The Debye temperature and heat capacity at 300 K given here for 17 crystals of space group P-43m that contain phosphorus came from PET-OMAD-S calculations run in UPET.

| crystal | elastic Debye temperature (K) | isobaric heat capacity at 300 K (J/(K·mol of atoms)) |
|---|---|---|
| In4BiP3 | 223 | 23.3 |
| AlIn3P4 | 315 | 22.2 |
| Al3GaP4 | 477 | 21.1 |
| In4AsP3 | 274 | 23.0 |
| Ga4SbP3 | 349 | 22.6 |
| B4SbP3 | 716 | 16.2 |
| Al4As3P | 391 | 21.9 |
| Li4Zn4PN3 | 573 | 20.7 |
| AlGa3P4 | 421 | 21.7 |
| Ga4As3P | 327 | 23.1 |
| In4As3P | 246 | 23.6 |
| In4SbP3 | 257 | 23.2 |
| Ga4PN3 | 528 | 19.6 |
| Al4Sb3P | 305 | 22.4 |
| Ga4Sb3P | 264 | 23.6 |
| Ga4P3N | 445 | 21.3 |
| GaB3P4 | 726 | 17.4 |

A higher Debye temperature tended to go with a lower heat capacity at 300 K in this table. Ga4SbP3 and AlIn3P4 did not fit this. The Debye temperature of Ga4SbP3 was higher (349 K against 315 K), but its heat capacity at 300 K, 22.6 J/(K·mol of atoms), was higher than the 22.2 J/(K·mol of atoms) of AlIn3P4.